## Table of change in volume per atom, distance to the site's neighbours and gap between filled and empty levels for strontium-doped crystals

The unnamed code was used to calculate the change in volume per atom, distance to the site's neighbours and gap between filled and empty levels of 8 strontium-doped crystals with PBE, and the results were entered in the table.

```
crystal     crystal structure                      defect  change in volume (%)  mean distance to neighbours (Å)  gap between filled and empty levels (eV)
KAlF4                   I-4m2  Sr-doped, cell of 48 atoms                  2.52                             2.64                                       0.0
LaYTa2O8                   C2  Sr-doped, cell of 48 atoms                  1.87                             2.57                                       0.0
EuY2Se4                 I-42d  Sr-doped, cell of 28 atoms                  1.61                             3.16                                       0.0
Ba2ZrHfO6              P4/mmm  Sr-doped, cell of 40 atoms                 -0.49                             2.95                                       3.3
KBa4Sb3O                 Fmmm  Sr-doped, cell of 36 atoms                 -0.72                             2.40                                       1.0
Ba3HfTi2O9               Pmm2  Sr-doped, cell of 30 atoms                 -1.18                             2.89                                       2.2
BaSb2O6                 P-31m  Sr-doped, cell of 54 atoms                 -1.20                             2.66                                       2.9
KBa2AsBr2               P-6m2  Sr-doped, cell of 24 atoms                 -1.30                             3.38                                       1.1
```

Divided into the 5 crystals that contain barium and the remaining ones, the table gave mean values of gap between filled and empty levels of 2.1 eV and 0.0 eV. The table showed a tendency for crystals of larger gap between filled and empty levels to have a smaller change in volume per atom. Not every crystal followed this tendency. Sr-doped Ba2ZrHfO6, with a gap between filled and empty levels of 3.3 eV, had a larger gap between filled and empty levels than Sr-doped KBa2AsBr2 (1.1 eV), yet its change in volume per atom of -0.49 % was larger than the -1.30 % of Sr-doped KBa2AsBr2.